Here are the calculated distance to the site's neighbours and change in volume per atom of 7 magnesium-doped crystals. Method: GFN1-xTB, run in tblite.

```
crystal    crystal structure                      defect  mean distance to neighbours (Å)  change in volume (%)
GaIn2P3                 P3m1  Mg-doped, cell of 24 atoms                            2.470                −1.081
Al2InAsP2               P3m1  Mg-doped, cell of 24 atoms                            2.483                −0.882
TiC                rock salt  Mg-doped, cell of 54 atoms                            2.209                −0.779
Al4Ga3As7                R3m  Mg-doped, cell of 42 atoms                            2.504                −0.179
Ag                       fcc  Mg-doped, cell of 27 atoms                            3.005                 0.278
Rh                       fcc  Mg-doped, cell of 27 atoms                            2.709                 0.419
LiPd7                  Fm-3m  Mg-doped, cell of 32 atoms                            2.825                 0.613
```

A larger change in volume per atom tends to go with a larger distance to the site's neighbours. The trend fails for Mg-doped TiC and Mg-doped GaIn2P3. Mg-doped TiC has the larger change in volume per atom of the two, −0.779 % against −1.081 %. Still, its distance to the site's neighbours is smaller, at 2.209 Å against 2.470 Å. Mg-doped Ag has the largest distance to the site's neighbours, at 3.005 Å. Mg-doped TiC has the smallest distance to the site's neighbours, at 2.209 Å.